The table lists electron affinity, ionisation energy and minimum direct gap for 9 films with (11-20) faces, calculated with LDA in SIESTA. The geometries come from an earlier HSE06 relaxation.

```
crystal            crystal structure    film  electron affinity (eV)  ionisation energy (eV)  minimum direct gap (eV)
BaMg2As2(11-20)                P-3m1   8.9 Å                    2.65                    3.95                     1.30
CuScO2(11-20)                   R-3m   9.6 Å                    2.33                    4.74                     2.41
Zn2Cd2SeS3(11-20)                R3m   6.0 Å                    3.94                    5.93                     2.00
ZnInAsSe(11-20)                  R3m  12.5 Å                    4.35                    5.36                     1.02
ZnHgS2(11-20)                    R3m   4.0 Å                    3.94                    6.14                     2.20
ZnInAsTe(11-20)                  R3m   4.3 Å                    3.62                    5.38                     1.91
RbGaSbH(11-20)                  P3m1   8.7 Å                    2.61                    4.02                     1.61
MgSnPbSe3(11-20)                P3m1   6.2 Å                    4.22                    4.69                     0.58
Mg3N2(11-20)                    R-3c   8.1 Å                    2.18                    2.75                     0.57
```

The largest minimum direct gap belongs to CuScO2(11-20) (2.41 eV), the smallest to Mg3N2(11-20) (0.57 eV). Crystals whose minimum direct gap is larger tend to have a higher ionisation energy as well.

This does not hold for BaMg2As2(11-20) and MgSnPbSe3(11-20). Although BaMg2As2(11-20) has the larger minimum direct gap (1.30 eV against 0.58 eV), its ionisation energy of 3.95 eV is lower than the 4.69 eV of MgSnPbSe3(11-20). Averaged over the 3 crystals that contain magnesium, the minimum direct gap is 0.82 eV. For the rest it is 1.86 eV. Although MgSnPbSe3(11-20) and Mg3N2(11-20) nearly match in minimum direct gap (0.58 eV against 0.57 eV), their ionisation energies are clearly apart, 4.69 eV against 2.75 eV.